### Calculated formation energy and density in crystals of space group Fm-3m that contain silicon

Calculated formation energy and density are given here for 6 crystals of space group Fm-3m that contain silicon. The method is SevenNet-l3i5, and the program is SevenNet.

```
crystal    formation energy (eV/atom)  density (g/cm³)
Ca6SiSnO2                     -1.5458            3.176
V3Si                          -0.3881            5.781
Fe3Si                         -0.3870            7.389
Mn3Si                         -0.3566            7.158
Cr3Si                         -0.2743            6.569
Ru3Si                         -0.1050           10.137
```

The table shows a tendency. As the density grows, the formation energy mostly grows as well. Compare Fe3Si with Cr3Si. The density of Fe3Si is higher: 7.389 g/cm³ against 6.569 g/cm³. The formation energy of Fe3Si is lower: -0.3870 eV/atom against -0.2743 eV/atom. At 10.137 g/cm³, Ru3Si has the highest density in the table. At the other end stands Ca6SiSnO2, with 3.176 g/cm³.